Band gap and mean nearest-neighbour distance across a set of crystals that contain oxygen

These 11 crystals that contain oxygen are listed with their band gap and mean nearest-neighbour distance, which we calculated with LDA in VASP 6.6.1.

| crystal | structure | band gap (eV) | mean nearest-neighbour distance (Å) |
|---|---|---|---|
| TaVCdO6 | P-1 | 2.11 | 1.83 |
| Li4GeO4 | Cmcm | 4.21 | 1.84 |
| ZnCu2O4 | I4_1/amd | 0.18 | 1.84 |
| ThGeO4 | I4_1/amd | 3.92 | 1.85 |
| InAuO2 | P6_3/mmc | 0.00 | 2.06 |
| EuTi2PbO6 | I-42m | 0.00 | 2.06 |
| Ba2TaFeO6 | P4/mmm | 0.00 | 2.12 |
| BaNbO3 | cubic perovskite | 0.00 | 2.19 |
| WMoS2O2 | P-6m2 | 0.00 | 2.21 |
| Na2SeO | P6_3mc | 0.00 | 2.25 |
| GaAgSeO | R3m | 0.00 | 2.35 |

The mean nearest-neighbour distance spans from TaVCdO6, at 1.83 Å, to GaAgSeO, at 2.35 Å. A larger mean nearest-neighbour distance usually comes with a smaller band gap here, with some exceptions. Take Li4GeO4 and TaVCdO6: the mean nearest-neighbour distance is larger for Li4GeO4 (1.84 Å against 1.83 Å), but the band gap is larger (4.21 eV against 2.11 eV).

These results do not settle whether every crystal here can be made. Some of them are only known on paper.